## Results for crystals of space group P3m1 that contain arsenic: minimum direct gap, effective electron mass, effective hole mass and volume per atom

I've put the minimum direct gap, effective electron mass, effective hole mass and volume per atom of 9 crystals of space group P3m1 that contain arsenic into the table below. The figures come from LDA calculations run in CP2K.

```
crystal     minimum direct gap (eV)  electron mass (mₑ)  hole mass (mₑ)  volume per atom (Å³)
AsTeI                           1.1               0.568             0.4                 30.46
CuBiAsCl                        0.7               0.400             0.8                 25.90
Al5GaAs3P3                      1.5               0.344             0.3                 21.10
Al3AsP2                         2.4               0.319             0.3                 20.75
B3SbAsP                         1.7               0.316             0.3                 13.98
Al4SbAs3                        0.7               0.151             0.3                 23.77
Al3Sb2As                        0.5               0.112             0.2                 26.32
Al5GaAs6                        1.3               0.106             0.2                 22.30
Ga3AlAs4                        0.6               0.051             0.1                 22.23
```

The volume per atom is largest for AsTeI, at 30.46 Å³, and smallest for B3SbAsP, at 13.98 Å³. Broadly, the larger the volume per atom, the smaller the minimum direct gap, though the rule is not strict. Take AsTeI and Ga3AlAs4, which do not fit: the volume per atom of AsTeI is larger (30.46 Å³, against 22.23 Å³ for Ga3AlAs4), whilst its minimum direct gap is larger (1.1 eV, against 0.6 eV).

These results don't show whether each crystal can be made, and a few of them have only ever existed on paper.